**Computed band gap on the k-point mesh, maximum atomic spin moment and volume per atom of crystals of space group Cmcm**

For 13 crystals of space group Cmcm, the band gap on the k-point mesh, maximum atomic spin moment and volume per atom were computed with PBE+U in VASP 6.6.1. The table shows them. Gaps under 0.1 eV are given as zero. Unlike the other columns, the mean atomic mass follows directly from the formula.

```
crystal	gap on the k-point mesh (eV)	max. spin moment of an atom (μB)	mean atomic mass (u)	volume per atom (Å³)
KVFeO4	3.11	3.7	30.0	14.40
RbLi2FeO3	3.01	4.1	29.0	13.12
LiNi2AgF6	2.29	1.8	34.6	11.61
Na4CoAuO5	2.05	3.0	38.9	13.51
La3VO7	1.76	0.0	52.7	14.40
GaNi2BiO5	0.53	1.8	52.9	13.20
K3FeCuO4	0.39	3.0	33.4	17.60
Gd3MnSi2B5	0.00	6.9	57.9	13.75
GdY2Ge4	0.00	6.9	89.4	22.60
EuFe6Si2Ge4	0.00	6.7	64.1	13.82
Gd3Pd2Si3	0.00	7.0	96.1	20.25
Gd2Tl9Ru3	0.00	7.0	175.5	23.60
GdAlOs2C	0.00	6.9	115.3	16.22
```

The 5 crystals that contain gadolinium have a mean band gap on the k-point mesh of 0.00 eV. For the others the mean is 1.64 eV. In most cases, the crystal with the higher mean atomic mass has the smaller band gap on the k-point mesh. Compare Na4CoAuO5 with K3FeCuO4: mean atomic mass 38.9 u against 33.4 u, band gap on the k-point mesh 2.05 eV against 0.39 eV. The mean atomic mass of Na4CoAuO5 is higher, and still its band gap on the k-point mesh is larger.